Calculations with PBE in Quantum ESPRESSO gave the change in volume per atom and distance to the site's neighbours of the 9 point defects in crystals that contain bismuth listed here.

```
crystal    crystal structure                                             defect  change in volume (%)  mean distance to neighbours (Å)
Zr6CuBi2               P-62m                                           16.7% Hf                 −0.30                           3.2171
InBi                  P4/nmm  6.25% Sn, +0.5% biaxial strain in the (001) plane                 −0.73                           3.2061
Bi                      R-3m                                           3.12% Sn                 −0.20                           3.0607
Ga2InBi3                P3m1                                             25% Sn                  5.04                           2.9910
YPtBi           half-Heusler                         Ag-doped, cell of 24 atoms                 −0.33                           2.9696
Y2Pt2BiSb                R3m                         Pb-doped, cell of 24 atoms                  0.79                           2.9141
NaBiF4                  R-3m                          S-doped, cell of 24 atoms                  5.83                           2.7230
BiFeO3                   R3c                         Cd-doped, cell of 30 atoms                 −3.04                           2.3899
GaInBi2O6                 R3                         Cd-doped, cell of 30 atoms                 −2.05                           2.2225
```

The largest distance to the site's neighbours was calculated for Zr6CuBi2 with 16.7% Hf, at 3.2171 Å, and the smallest distance to the site's neighbours for Cd-doped GaInBi2O6, at 2.2225 Å. The distance to the site's neighbours of a crystal here gave no useful indication of its change in volume per atom. Although the distance to the site's neighbours of Ga2InBi3 with 25% Sn (2.9910 Å) was close to that of Ag-doped YPtBi (2.9696 Å), the change in volume per atom differed markedly between them, 5.04 % against −0.33 %.